The values in the table were not taken from experiment but calculated with rSCAN in VASP: they gave the degree of spin polarisation near the Fermi level and density of states near the Fermi level of 12 crystals that contain ruthenium. We took the crystal structures as previously relaxed with PBEsol.

| crystal | structure | degree of spin polarisation (%) | DOS within 0.2 eV of the Fermi level (states/eV per atom) |
|---|---|---|---|
| RuWO5 | I4mm | 39.4 | 0.36 |
| Fe2RuBiO6 | R3 | 80.8 | 0.21 |
| Fe2Ni2Ru | I4mm | 36.7 | 0.79 |
| La2ScRuO6 | Fm-3m | 99.6 | 0.31 |
| NbRuO4 | Cmmm | 67.1 | 0.54 |
| Co2RhRu | P3m1 | 19.1 | 1.00 |
| LaRuBi2O6 | R3 | 99.9 | 0.37 |
| Co4NiRu3 | Amm2 | 3.7 | 0.86 |
| CoRu3 | Pmm2 | 1.9 | 0.93 |
| BaRuO3 | cubic perovskite | 49.4 | 0.25 |
| ScRuBi2O6 | R3 | 100.0 | 0.36 |
| Zr2VRu3Si3 | Amm2 | 31.2 | 0.49 |

Of all entries, Co2RhRu had the highest density of states near the Fermi level (1.00 states/eV per atom) and Fe2RuBiO6 the lowest density of states near the Fermi level (0.21 states/eV per atom). Crystals with a higher degree of spin polarisation near the Fermi level mostly had a lower density of states near the Fermi level, though the tendency was not strict. This did not hold for LaRuBi2O6 and BaRuO3. Although the degree of spin polarisation near the Fermi level was higher for LaRuBi2O6 (99.9 %) than for BaRuO3 (49.4 %), the density of states near the Fermi level of LaRuBi2O6 (0.37 states/eV per atom) was higher than that of BaRuO3 (0.25 states/eV per atom).